Calculations with PBE, run in SIESTA, gave the effective electron mass and lattice parameter c of 7 crystals of space group R3c that contain oxygen, which are listed in the table.

```
crystal  electron mass (mₑ)    c (Å)
ScInO3                0.392  14.6099
GaInO3                0.150  14.0359
HfZnO3                0.383  14.4029
AlInO3                0.267  13.4180
ScBiO3                0.714  14.5837
LuGaO3                0.349  13.9066
ZnSiO3                0.308  12.4427
```

Of the crystals in the table, ScInO3 had the largest lattice parameter c, at 14.6099 Å, and ZnSiO3 the smallest lattice parameter c, at 12.4427 Å. On the whole, the effective electron mass was larger where the lattice parameter c was larger, although the tendency was not strict. Comparing GaInO3 with ZnSiO3 went against the tendency: the lattice parameter c of GaInO3 was larger (14.0359 Å against 12.4427 Å), yet its effective electron mass was smaller (0.150 mₑ against 0.308 mₑ).